# Crystals of four elements and their calculated effective electron mass and band gap

The table below lists the effective electron mass and band gap of 10 crystals of four elements. All values were calculated with PBE+U in VASP. Lattice and atomic positions were taken from an earlier relaxation carried out with PBEsol.

| crystal | structure | electron mass (mₑ) | band gap (eV) |
|---|---|---|---|
| Zn2Cd2TeSe3 | Pm | 0.090 | 0.9 |
| Zn3CdS3O | Amm2 | 0.182 | 0.6 |
| NaScZn4N4 | P2/m | 0.182 | 1.4 |
| Zn3CdS2O2 | Amm2 | 0.190 | 1.4 |
| CdSnH2O4 | Pm | 0.246 | 1.2 |
| ScZnInO4 | R3m | 0.279 | 2.2 |
| ZnBe3Se2S2 | R3m | 0.383 | 1.8 |
| LiMgHBr2 | P2/m | 0.528 | 3.7 |
| NiSiBi2O6 | R3 | 0.603 | 2.8 |
| Li2TaNbO6 | R-3 | 0.613 | 2.8 |

The effective electron mass spans from 0.090 mₑ for Zn2Cd2TeSe3 to 0.613 mₑ for Li2TaNbO6. Crystals with a larger effective electron mass tend to have a larger band gap as well. The effective electron mass of CdSnH2O4 is larger than that of NaScZn4N4, 0.246 mₑ compared with 0.182 mₑ, and still its band gap is smaller: 1.2 eV for CdSnH2O4, 1.4 eV for NaScZn4N4. A mean effective electron mass of 0.218 mₑ is found for the 6 crystals that contain zinc, compared with 0.497 mₑ for all others.